## Results for density of states near the Fermi level, distance to the site's neighbours and change in volume per atom of point defects in crystals that contain oxygen

This table contains 6 point defects in crystals that contain oxygen. Their density of states near the Fermi level, distance to the site's neighbours and change in volume per atom were computed in the unnamed plane-wave code with HSE06.

| crystal | crystal structure | defect | DOS within 0.4 eV of the Fermi level (states/eV per atom) | mean distance to neighbours (Å) | change in volume (%) |
|---|---|---|---|---|---|
| BaRuO3 | R-3m | Sb-doped, cell of 30 atoms | 0.309 | 1.987 | 2.751 |
| IrO2 | P4_2/mnm | S-doped, cell of 24 atoms | 0.349 | 2.104 | 3.794 |
| SrCu2O3 | Cmmm | 5.56% F | 0.227 | 2.125 | 0.869 |
| LaCuO3 | R-3c | 25% Cd | 0.204 | 2.151 | 6.194 |
| RuO2 | Pa-3 | 12.5% Bi | 0.301 | 2.223 | 6.053 |
| Ba3TiTa2O9 | P-3m1 | S-doped, cell of 45 atoms | 0.214 | 2.330 | 2.619 |

A tendency is seen for the density of states near the Fermi level to fall as the distance to the site's neighbours rises: a larger distance to the site's neighbours mostly goes with a lower density of states near the Fermi level. This tendency is not followed by S-doped IrO2 and Sb-doped BaRuO3. Although S-doped IrO2 has the larger distance to the site's neighbours (2.104 Å, compared with 1.987 Å for Sb-doped BaRuO3), its density of states near the Fermi level of 0.349 states/eV per atom is higher than the 0.309 states/eV per atom of Sb-doped BaRuO3.